Using CP2K with PBE, I calculated the formation energy, net spin moment per atom and degree of spin polarisation near the Fermi level of 9 crystals of space group I-4m2, as listed below.

| crystal | formation energy (eV/atom) | net moment per atom (μB) | degree of spin polarisation (%) |
|---|---|---|---|
| NbMnO4 | −2.2291 | 0.66 | 81 |
| TiNbCoSi2 | −0.3093 | 0.30 | 12 |
| HfTiCoSi2 | −0.5545 | 0.25 | 41 |
| ZrTiCoSi2 | −0.5891 | 0.25 | 43 |
| ZrCoNiSi2 | −0.7807 | 0.19 | 5 |
| VWO4 | −2.1361 | 0.43 | 80 |
| TiVO4 | −2.6460 | 0.17 | 98 |
| CdCo2O3 | −0.7942 | 1.01 | 91 |
| HfVO4 | −2.9069 | 0.17 | 100 |

There was a general tendency for a higher degree of spin polarisation near the Fermi level to go with a lower formation energy. This did not hold for HfTiCoSi2 compared with ZrCoNiSi2. With a higher degree of spin polarisation near the Fermi level of 41 % against 5 %, HfTiCoSi2 still had a higher formation energy, −0.5545 eV/atom against −0.7807 eV/atom.